Reading a table of crystals of space group P2_12_12 that contain oxygen: effective electron mass and lattice parameter b

We begin with a table of 7 crystals of space group P2_12_12 that contain oxygen, giving the effective electron mass and lattice parameter b of each as calculated with PBEsol in the program VASP.

| crystal | electron mass (mₑ) | b (Å) |
|---|---|---|
| ZrHfO4 | 1.403 | 5.1966 |
| HfSnO4 | 0.370 | 5.1780 |
| ZrTiO4 | 3.256 | 5.0812 |
| NbAlO4 | 1.221 | 4.9364 |
| ZrSiO4 | 0.968 | 4.9323 |
| SnSiO4 | 0.270 | 4.9126 |
| SiGeO4 | 0.335 | 4.6452 |

At one end of the range of effective electron masses stands ZrTiO4, with 3.256 mₑ. At the other end is SnSiO4, with 0.270 mₑ. As a general tendency, where the lattice parameter b is larger, the effective electron mass is larger too. Compare HfSnO4 with NbAlO4. The lattice parameter b of HfSnO4 is larger (5.1780 Å against 4.9364 Å), while its effective electron mass is smaller (0.370 mₑ against 1.221 mₑ). Taking the 3 crystals that contain zirconium on their own, we find a mean effective electron mass of 1.876 mₑ. For the remainder the mean is 0.549 mₑ.